Here you will find 9 crystals that contain molybdenum with their longitudinal speed of sound, elastic constant C13 and transverse speed of sound, each value calculated using MACE-MPA-0 as implemented in MACE.

```
crystal            longitudinal speed of sound (km/s)  C13 (GPa)  transverse speed of sound (km/s)
TaWMo2C4 (P3m1)                                   7.1        266                              3.57
TaMoN2 (P-6m2)                                    6.9        248                              3.50
VMoN2 (R-3m)                                      7.0        188                              3.42
AlFeMo (I4mm)                                     6.5        181                              3.23
Cu7Mo6 (R-3m)                                     6.1        179                              2.86
Nb2WMo2 (I4/mmm)                                  5.9        161                              2.78
CoMoSi4 (P4/mmm)                                  7.9        145                              4.13
MoSiGe (P4mm)                                     7.1        101                              4.35
TiAl3Co3Mo (R-3m)                                 6.0         87                              3.08
```

Crystals with a higher transverse speed of sound tend to have a higher longitudinal speed of sound as well, though the trend has exceptions. A case that breaks the pattern is TaMoN2. Its transverse speed of sound of 3.50 km/s is higher than the 3.42 km/s of VMoN2, and yet its longitudinal speed of sound, at 6.9 km/s, is lower than the 7.0 km/s of VMoN2. At 7.9 km/s, CoMoSi4 tops the table in longitudinal speed of sound, while Nb2WMo2 sits at the bottom with 5.9 km/s.